For 11 crystals that contain oxygen, Young's modulus, elastic constant C13, elastic constant C33 and elastic constant C44 were calculated with SevenNet-l3i5 in SevenNet 0.13.0 and are tabulated below.

```
crystal      structure  Young's modulus (GPa)  C13 (GPa)  C33 (GPa)  C44 (GPa)
InIrO4          I4_1md                  148.7        152        349       64.1
ZrNbPb2O6       P4/mmm                  154.2         86        280       40.5
MgScGa3CdO8        R3m                  146.9         99        263       47.7
ScZn2InO5     P6_3/mmc                  129.9         84        220       44.5
LiTa2AgO6           R3                  141.2         70        197       47.9
TaNbAg2O6           R3                   62.8         94        187       17.3
Zr2HfPb3O9        P3m1                  129.9         71        171       36.7
La3TiO6          P-62m                   47.5         63        165        9.1
AgBiTeO         P4/nmm                   54.3         49         84       14.6
Ba5Se4O         I4/mmm                   46.8         16         76       12.8
Na2TaZnO4        P-6m2                   41.8         29         53       21.1
```

Where the elastic constant C33 is higher, the Young's modulus is usually higher too. An exception: InIrO4 has the higher elastic constant C33 (349 GPa against 280 GPa for ZrNbPb2O6) but a lower Young's modulus (148.7 GPa against 154.2 GPa).